The table below lists the elastic constant C44, density of states near the Fermi level and density of 6 crystals that contain silver, as calculated with LDA in CP2K 2026.2. The mean atomic mass given in the table is not a result of the calculations but follows directly from the formula.

| crystal | mean atomic mass (u) | C44 (GPa) | DOS within 0.2 eV of the Fermi level (states/eV per atom) | density (g/cm³) |
|---|---|---|---|---|
| Ag3Hg (Cu3Au type) | 131.05 | 46.85 | 0.3 | 12.664 |
| CdAg (CsCl type) | 110.14 | 62.92 | 0.2 | 10.327 |
| ZnAg (CsCl type) | 86.62 | 69.62 | 0.2 | 9.741 |
| Cu2AgSn (P-6m2) | 88.42 | 27.99 | 0.4 | 8.670 |
| AlCuAg (P3m1) | 66.13 | 39.76 | 0.3 | 7.746 |
| InAgSe2 (P3m1) | 95.16 | 9.22 | 0.2 | 5.867 |

The table shows a broad tendency for the density to follow the elastic constant C44: where the elastic constant C44 is higher, the density is usually higher too. ZnAg departs from this trend. Its elastic constant C44 is higher than that of Ag3Hg (69.62 GPa against 46.85 GPa), yet its density is lower (9.741 g/cm³ against 12.664 g/cm³). The elastic constant C44 is highest for ZnAg, at 69.62 GPa, and lowest for InAgSe2, at 9.22 GPa.